The table lists 6 crystals of space group Amm2. For each, it gives the formation energy, Fermi velocity, volume per atom and density of states near the Fermi level. All values were calculated with PBEsol in VASP.

```
crystal,formation energy (eV/atom),mean Fermi velocity (×10⁵ m/s),volume per atom (Å³),DOS within 0.2 eV of the Fermi level (states/eV per atom)
Gd2SiGe,-0.90,3.29,22.06,0.69
Ca2InSb,-0.71,3.65,29.29,0.68
Ca2AuGe,-0.67,3.71,24.21,0.63
ScPt2W,-0.59,2.95,16.20,0.47
Zr2GaBi,-0.42,3.65,21.46,0.37
ZrMoH,-0.15,5.08,12.97,0.60
```

ZrMoH has the highest formation energy in the table, at −0.15 eV/atom. Gd2SiGe has the lowest, at −0.90 eV/atom. The formation energy and the density of states near the Fermi level tend to move in opposite directions. A higher formation energy usually comes with a lower density of states near the Fermi level. An exception is ZrMoH compared with ScPt2W. Its formation energy is higher: −0.15 eV/atom versus −0.59 eV/atom. Its density of states near the Fermi level is higher: 0.60 states/eV per atom versus 0.47 states/eV per atom.